### Crystals of space group Cm: minimum direct gaps

Values of minimum direct gaps for 7 crystals of space group Cm are given below. They were calculated with GPAW 26.7.0 at the r2SCAN level. The geometries used here come from a prior PBEsol relaxation. Mean atomic mass comes from the chemical formula, not from the calculations.

```
crystal      mean atomic mass (u)  minimum direct gap (eV)
Cd5HgTe3Se3                 115.2                    0.390
In7SbAs2P4                   85.7                    0.329
Ga7SbAs2P4                   63.1                    1.223
Al3InAs3N                    54.3                    0.946
Al4B2As5P                    44.6                    0.511
Al7SbAs2P4                   41.7                    1.014
Y2AlGaN4                     41.3                    1.834
```

The minimum direct gap ranges from 0.329 eV for In7SbAs2P4 to 1.834 eV for Y2AlGaN4. In most cases, the crystal with the larger minimum direct gap has the lower mean atomic mass. Ga7SbAs2P4 and Al4B2As5P go against this tendency. Ga7SbAs2P4 has the larger minimum direct gap of the two (1.223 eV against 0.511 eV). Yet its mean atomic mass is higher: 63.1 u against 44.6 u.